In this exercise we look at 10 crystals that contain titanium. Their minimum direct gap and effective electron mass were calculated with r2SCAN, using VASP, and are listed in the table. Structures were not relaxed with the method used here but earlier, with PBEsol. One column is not a calculated result: the mean atomic mass, which is fixed by the formula.

```
crystal	structure	minimum direct gap (eV)	mean atomic mass (u)	electron mass (mₑ)
Ti2GaCuS6	R3	0.52	42	0.717
HfTiGe2O6	P4/mmm	2.04	47	0.276
SrTiO3	I4/mcm	2.35	37	0.631
Ba3HfTi2O9	P4/mmm	2.35	55	0.691
Ti3Si3N8	P-6	2.49	24	1.180
ZrTi3O8	C222	2.66	30	0.706
BaCaTi2O6	Amm2	2.90	37	0.722
TiO2	P3_221	3.98	27	1.200
Li4Ti2SiGeO10	P-4m2	4.27	21	2.463
TiSiO4	P6_3mc	4.59	23	2.977
```

A higher mean atomic mass mostly goes with a smaller effective electron mass in this table. Compare Ti2GaCuS6 with SrTiO3. The mean atomic mass of Ti2GaCuS6 is higher (42 u against 37 u), while its effective electron mass is larger (0.717 mₑ against 0.631 mₑ). At the top of the range of effective electron mass is TiSiO4 with 2.977 mₑ. At the bottom is HfTiGe2O6 with 0.276 mₑ. The 3 crystals that contain silicon have a mean effective electron mass of 2.207 mₑ. For the others, the mean is 0.706 mₑ.